## Table of crystals of three elements with density and shear modulus

We tabulate the density and shear modulus for 8 crystals of three elements. Every entry was calculated. The method is PBE+D3(BJ), and the program is GPAW.

| crystal | structure | density (g/cm³) | shear modulus (GPa) |
|---|---|---|---|
| MoTeSe | P6_3mc | 7.725 | 42 |
| Au2SO4 | Fddd | 7.056 | 11 |
| GaInSe2 | P-3m1 | 5.296 | 16 |
| Ga4Te3S | P3m1 | 5.178 | 18 |
| Ga4AsP3 | P-43m | 4.364 | 48 |
| MgSnO2 | I4mm | 4.281 | 23 |
| Al2SbAs | P-4m2 | 4.033 | 34 |
| Mg2PI | R3m | 2.951 | 10 |

The shear modulus and the density seem unrelated in this set.